Listed here are 9 point defects in crystals that contain bromine together with their defect formation energy and maximum shift of a host atom. The values were computed with PBE+D3(BJ) in VASP.

| crystal | crystal structure | defect | defect formation energy (eV) | max. shift of a host atom (Å) |
|---|---|---|---|---|
| IrRuBr6 | P-31m | Br vacancy, cell of 23 atoms | 2.4 | 0.26 |
| RuBr3 | P6_3/mcm | Ru vacancy, cell of 23 atoms | 1.3 | 0.25 |
| ZrBrN | Pmmn | Br vacancy, cell of 23 atoms | 4.0 | 0.11 |
| SbSBr | Pnma | S-on-Br antisite, cell of 24 atoms | 1.9 | 0.18 |
| AgSbBr4 | P2/m | Ag interstitial, cell of 25 atoms | 1.4 | 0.19 |
| BeBr2 | Ibam | Br interstitial, cell of 31 atoms | 2.9 | 1.48 |
| YCBr | C2/m | C interstitial, cell of 25 atoms | 2.0 | 0.72 |
| ZrBr3 | P6_3/mcm | Br vacancy, cell of 23 atoms | 1.8 | 0.15 |
| SnPb2I4Br2 | P3m1 | I-on-Br antisite (next to 3 Sn), cell of 36 atoms | 0.3 | 0.12 |

Among these crystals the defect formation energy is highest for the Br vacancy in ZrBrN (4.0 eV) and lowest for the I-on-Br antisite in SnPb2I4Br2 (0.3 eV). The defect formation energy does not follow the maximum shift of a host atom in any evident way here. The defects are neutral, and their energies refer to atoms exchanged with the pure elements.